The minimum direct gap and electron affinity of some films that contain nitrogen

The table gives calculated values for 8 films that contain nitrogen. It shows the minimum direct gap and electron affinity. We used rev-vdW-DF2 in CP2K for all of them. The crystal structures were relaxed with PBE before these calculations.

| crystal | crystal structure | film | minimum direct gap (eV) | electron affinity (eV) |
|---|---|---|---|---|
| Sc4InN5(010) | Immm | 4.6 Å | 1.1 | 3.093 |
| ScN(001) | rock salt | 4.5 Å | 0.5 | 3.136 |
| YSc4N5(100) | C2/m | 9.4 Å | 0.7 | 3.466 |
| AlBPN(11-20) | P3m1 | 9.5 Å | 1.7 | 3.664 |
| AlBN2(11-20) | R3m | 4.3 Å | 1.1 | 3.992 |
| Si3N4(0001) | P6_3/m | 7.3 Å | 2.0 | 4.114 |
| ScAl2InN4(11-20) | R-3m | 6.2 Å | 0.2 | 4.644 |
| Ga2InN3(010) | Imm2 | 20.0 Å | 0.7 | 5.410 |

For these crystals, the minimum direct gap does not follow the electron affinity in any clear way. The minimum direct gap is largest for Si3N4(0001), at 2.0 eV. It is smallest for ScAl2InN4(11-20), at 0.2 eV. 4 crystals in the table contain scandium. Their mean minimum direct gap is 0.6 eV. The other crystals have a mean minimum direct gap of 1.4 eV.